We ran PBE calculations in the unnamed plane-wave code for 9 crystals that contain cadmium. The table shows the resulting mean nearest-neighbour distance, Poisson's ratio and effective electron mass. The column with mean atomic mass is not a result of the calculations. It follows directly from the formula.

| crystal | structure | mean nearest-neighbour distance (Å) | Poisson's ratio | electron mass (mₑ) | mean atomic mass (u) |
|---|---|---|---|---|---|
| Cd6Te3Se2S | Cm | 2.6941 | 0.3437 | 0.058 | 103.94 |
| Ca2CdHgS4 | P3m1 | 2.6160 | 0.4030 | 0.153 | 65.17 |
| CdTe | wurtzite | 2.8653 | 0.3347 | 0.056 | 120.00 |
| Cr2CdS4 | spinel | 2.4372 | 0.3278 | 0.245 | 49.23 |
| Zn2CdHgS4 | P3m1 | 2.4147 | 0.3303 | 0.105 | 71.50 |
| Cd6Te2SeS3 | P31m | 2.6294 | 0.3481 | 0.068 | 92.07 |
| Zn3CdSeS3 | Amm2 | 2.4134 | 0.3126 | 0.134 | 60.46 |
| V2MnCdO7 | C2 | 1.8007 | 0.3853 | 1.991 | 34.66 |
| MgCd2O3 | P3m1 | 2.1024 | 0.3842 | 0.108 | 49.52 |

Plot effective electron mass against Poisson's ratio for these crystals. The points show no clear pattern. Similar Poisson's ratio does not mean similar effective electron mass. V2MnCdO7 has 0.3853 and MgCd2O3 has 0.3842. But the effective electron mass is 1.991 mₑ for V2MnCdO7 and 0.108 mₑ for MgCd2O3.

Whether all of these crystals can be made is not clear from these calculations. Some of them exist only on paper.